**Calculated density and density of states near the Fermi level for crystals of space group C2/m**

Below are calculated values of the density and density of states near the Fermi level for 15 crystals of space group C2/m, obtained with r2SCAN in GPAW.

| crystal | density (g/cm³) | DOS within 0.2 eV of the Fermi level (states/eV per atom) |
|---|---|---|
| Ti2Cr2C3 | 5.37 | 0.642 |
| Al4CuRu | 5.43 | 0.202 |
| SrLaGa8 | 6.26 | 0.264 |
| ZrTi2MoC4 | 6.33 | 0.332 |
| MnCo2Se4 | 6.38 | 0.190 |
| FeCo2Se4 | 6.71 | 0.490 |
| Cr2Mo2C3 | 7.48 | 0.646 |
| Nb2CN | 7.97 | 0.334 |
| Ni2Cu3 | 9.26 | 0.744 |
| Cu3Ag | 9.45 | 0.280 |
| TiMo7 | 9.55 | 0.475 |
| WAs2 | 10.84 | 0.359 |
| TaMo7 | 11.10 | 0.514 |
| InAu2 | 14.46 | 0.253 |
| TaNbRe2 | 16.60 | 0.510 |

Within this table, the density and the density of states near the Fermi level show no clear relation to each other. Ti2Cr2C3 and Al4CuRu differ little in density, at 5.37 g/cm³ and 5.43 g/cm³, but clearly in density of states near the Fermi level, at 0.642 states/eV per atom and 0.202 states/eV per atom.